Below are 8 films with (11-20) faces with their mean nearest-neighbour distance and surface energy, as calculated using MACE 0.3.16 with MACE-MPA-0.

| crystal | crystal structure | film | mean nearest-neighbour distance (Å) | surface energy (J/m²) |
|---|---|---|---|---|
| GeSnTeSe(11-20) | R3m | 4.2 Å | 2.7056 | 0.16 |
| CsRbI2(11-20) | R-3m | 10.8 Å | 3.6789 | 0.18 |
| Ga2SbAs(11-20) | P3m1 | 8.5 Å | 2.5157 | 0.38 |
| Sb(11-20) | R-3m | 6.6 Å | 2.8468 | 0.41 |
| SrGeTeO6(11-20) | P312 | 7.6 Å | 1.9398 | 1.09 |
| TiAlO3(11-20) | R3c | 7.4 Å | 1.8645 | 1.20 |
| CoPd(11-20) | R-3m | 4.0 Å | 2.4805 | 1.76 |
| TiNbC2(11-20) | R-3m | 7.7 Å | 2.1191 | 2.96 |

Crystals with a larger mean nearest-neighbour distance mostly have a lower surface energy, though not in every case. Compare CoPd(11-20) with SrGeTeO6(11-20). The mean nearest-neighbour distance of CoPd(11-20) is larger (2.4805 Å against 1.9398 Å), yet its surface energy (1.76 J/m²) is higher than that of SrGeTeO6(11-20) (1.09 J/m²). Close in mean nearest-neighbour distance (2.5157 Å vs. 2.4805 Å), Ga2SbAs(11-20) and CoPd(11-20) still differ clearly in surface energy: 0.38 J/m² against 1.76 J/m².